Table of distance to the site's neighbours and change in volume per atom for point defects in crystals that contain sulfur

For 7 point defects in crystals that contain sulfur, the distance to the site's neighbours and change in volume per atom were calculated with RPBE in SIESTA. The results are listed in the table below.

<table>
<tr><th>crystal</th><th>crystal structure</th><th>defect</th><th>mean distance to neighbours (Å)</th><th>change in volume (%)</th></tr>
<tr><td>MgZn3S4</td><td>Pmm2</td><td>12.5% P, +3% biaxial strain in the (001) plane</td><td>2.4720</td><td>1.004</td></tr>
<tr><td>Cu2S3O12</td><td>R-3</td><td>Cd-doped, cell of 34 atoms</td><td>2.3413</td><td>3.294</td></tr>
<tr><td>MgZn2SeS2</td><td>P3m1</td><td>As-doped, +1.5% biaxial strain in the (0001) plane, cell of 24 atoms</td><td>2.4909</td><td>0.635</td></tr>
<tr><td>Cd2HgSeS2</td><td>P3m1</td><td>Al-doped, cell of 24 atoms</td><td>2.4444</td><td>-1.043</td></tr>
<tr><td>ZnCd5Se5S</td><td>Cm</td><td>20% Au</td><td>2.6698</td><td>-1.528</td></tr>
<tr><td>CdS</td><td>Imm2</td><td>Mn-doped, −1% biaxial strain in the (110) plane, cell of 32 atoms</td><td>2.4280</td><td>-0.766</td></tr>
<tr><td>CdHgTeS</td><td>Pmm2</td><td>25% Au, +2% biaxial strain in the (001) plane</td><td>2.6931</td><td>-1.783</td></tr>
</table>

The distance to the site's neighbours ranges from 2.3413 Å for Cd-doped Cu2S3O12 to 2.6931 Å for CdHgTeS with 25% Au. As a rule, a larger distance to the site's neighbours goes with a smaller change in volume per atom, though not in every case. Compare MgZn3S4 with 12.5% P (distance to the site's neighbours 2.4720 Å, change in volume per atom 1.004 %) with Mn-doped CdS (distance to the site's neighbours 2.4280 Å, change in volume per atom -0.766 %). The distance to the site's neighbours is larger for MgZn3S4 with 12.5% P, but the change in volume per atom is larger, contrary to the tendency. Likewise, As-doped MgZn2SeS2 has a larger distance to the site's neighbours than Al-doped Cd2HgSeS2 (2.4909 Å versus 2.4444 Å), while the change in volume per atom of As-doped MgZn2SeS2 is larger (0.635 % versus -1.043 %). Of the crystals in the table, 4 contain cadmium. Their mean distance to the site's neighbours is 2.5588 Å, against 2.4347 Å for the remaining crystals.